### Calculated band gap, electron affinity and ionisation energy of films that contain germanium

The table below lists the band gap, electron affinity and ionisation energy of 9 films that contain germanium, as calculated with HSE06 in VASP 6.6.1. A prior relaxation with PBEsol provided the crystal structures on which these calculations are based.

```
crystal        crystal structure                               film  band gap (eV)  electron affinity (eV)  ionisation energy (eV)
ZrGeO4(001)               I4_1/a                             10.5 Å          5.694                    3.04                    8.73
TiGeO4(001)               I4_1/a                              5.1 Å          4.478                    4.14                    8.61
MgGeO3(001)                 C2/c                             10.2 Å          4.181                    3.34                    7.53
Ge2SnO6(001)                C2/c                             10.6 Å          2.847                    5.66                    8.50
SiGe(110)            zinc blende                    7.9 Å, H-capped          1.900                    3.09                    4.99
SiGe2Br(001)                   –  10 Å, H-capped, Br at the surface          1.417                    4.42                    5.84
GeSnTe2(010)                  Cm                              4.3 Å          0.890                    3.71                    4.60
Ge2TeS(11-20)                R3m                              6.0 Å          0.862                    4.07                    4.93
Ge3SnTe4(010)                 Cm                              6.3 Å          0.650                    4.20                    4.85
```

Of the crystals in the table, ZrGeO4(001) has the highest ionisation energy, at 8.73 eV, and GeSnTe2(010) the lowest ionisation energy, at 4.60 eV. Across the table, crystals with a larger band gap mostly have a higher ionisation energy as well, although the link is not strict. A counterexample appears with MgGeO3(001) and Ge2SnO6(001): with 4.181 eV against 2.847 eV, MgGeO3(001) has the larger band gap, and still its ionisation energy is lower, at 7.53 eV compared with 8.50 eV. For the 4 entries that contain oxygen, the ionisation energy averages 8.34 eV, compared with 5.04 eV for all other entries.